Elastic constant C13, maximum zone-centre phonon frequency without LO shift, formation energy and Poisson's ratio for a set of crystals of space group P6/mmm

The following table contains calculated values of the elastic constant C13, maximum zone-centre phonon frequency without LO shift, formation energy and Poisson's ratio for 7 crystals of space group P6/mmm. The calculations were carried out in UPET with PET-OMat-S.

```
crystal  C13 (GPa)  max. phonon at Γ, no LO shift (cm⁻¹)  formation energy (eV/atom)  Poisson's ratio
LuCu5        81.93                                   286                     -0.1889             0.33
CaTiGa4      36.08                                   222                     -0.3119             0.28
ZrB2        123.93                                   748                     -0.9947             0.13
ThCu2        73.74                                   193                     -0.2046             0.38
FeNiSn2      52.17                                   262                     -0.1181             0.29
YRu3Sn2     100.61                                   268                     -0.1085             0.32
LaCu2        46.19                                   177                     -0.2267             0.40
```

In this set, the elastic constant C13 is highest for ZrB2 and lowest for CaTiGa4, with values of 123.93 GPa and 36.08 GPa. A higher maximum zone-centre phonon frequency without LO shift tends to go with a higher elastic constant C13 in this table. An exception is found in LuCu5 and YRu3Sn2: LuCu5 has the higher maximum zone-centre phonon frequency without LO shift of the two (286 cm⁻¹ against 268 cm⁻¹), yet its elastic constant C13 is lower than that of YRu3Sn2 (81.93 GPa against 100.61 GPa).